Fermi velocity, formation energy and minimum optical phonon frequency of crystals of two elements

Here we look at 8 crystals of two elements. The table shows their Fermi velocity, formation energy and minimum optical phonon frequency. We calculated these values with BLYP, using SIESTA.

```
crystal             mean Fermi velocity (×10⁵ m/s)  formation energy (eV/atom)  min. optical phonon at Γ (cm⁻¹)
NbW (Cmmm)                                   7.337                     −0.0550                           156.47
NbMo (Cmmm)                                  7.333                     −0.0846                           170.07
NbRe (Cmmm)                                  6.732                     −0.1609                           126.61
MoN (WC type)                                5.616                     −0.4494                           429.78
MoC (WC type)                                5.320                     −0.2152                           472.86
WC (WC type)                                 5.081                     −0.2302                           508.86
TaC (WC type)                                3.555                     −0.3253                           436.53
Ti3Au (Cu3Au type)                           1.696                     −0.2234                           121.20
```

A pattern appears when we sort by formation energy. As the formation energy becomes higher, the Fermi velocity mostly becomes higher. Some crystals may break the pattern. Be careful with this trend. For Ti3Au, the formation energy is −0.2234 eV/atom and the Fermi velocity is 1.696 ×10⁵ m/s. For MoN, the formation energy is −0.4494 eV/atom and the Fermi velocity is 5.616 ×10⁵ m/s. Here the higher formation energy comes with a Fermi velocity that is lower. Take the 3 crystals that contain niobium. Their Fermi velocity averages 7.134 ×10⁵ m/s. The other crystals average 4.254 ×10⁵ m/s. The Fermi velocity is highest for NbW. Its value is 7.337 ×10⁵ m/s. The Fermi velocity is lowest for Ti3Au. Its value is 1.696 ×10⁵ m/s.